### Computed defect formation energy and maximum shift of a host atom in point defects in crystals that contain cobalt

The following table gives the defect formation energy and maximum shift of a host atom of 11 point defects in crystals that contain cobalt. Every value in it was calculated with PET-OMat-S in UPET.

```
crystal,crystal structure,defect,defect formation energy (eV),max. shift of a host atom (Å)
FeCo2Pt,Pmmm,"Co-on-Pt antisite, cell of 32 atoms",0.40,0.1
Al2CoRh,P4/mmm,"Co vacancy, cell of 31 atoms",1.18,0.1
Ta2CoNiSi2,R3m,"Co vacancy, cell of 23 atoms",1.67,0.4
NbAlCo2,Heusler,"Al-on-Nb antisite, cell of 32 atoms",-0.49,0.0
CoGe,P2_13,"Ge-on-Co antisite, cell of 32 atoms",3.45,0.2
Co2NiPt,Pmmm,"Ni-on-Co antisite, cell of 32 atoms",-0.01,0.0
MnCo2Ge,Heusler,"Ge-on-Co antisite, cell of 32 atoms",2.32,0.1
CoCu,WC type,"Cu-on-Co antisite, cell of 36 atoms",0.23,0.0
Al2CoNi,Pmma,"Al-on-Ni antisite, cell of 32 atoms",1.52,0.1
Co4Si3Ge,R3,"Co-on-Ge antisite, cell of 32 atoms",0.89,0.1
EuAl9CoPd,P-6m2,"Al vacancy (2-fold site), cell of 23 atoms",1.26,0.1
```

Broadly, I see defect formation energy and maximum shift of a host atom rising and falling together here, in the sense that a higher defect formation energy tends to come with a larger maximum shift of a host atom. I would point to the Ge-on-Co antisite in CoGe and the Co vacancy in Ta2CoNiSi2 as a case that goes against this. Although the Ge-on-Co antisite in CoGe has the higher defect formation energy (3.45 eV, compared with 1.67 eV), its maximum shift of a host atom (0.2 Å) is smaller than that of the Co vacancy in Ta2CoNiSi2 (0.4 Å). Of the crystals in the table, 3 contain germanium. Their mean defect formation energy is 2.22 eV, against 0.72 eV for the remaining ones.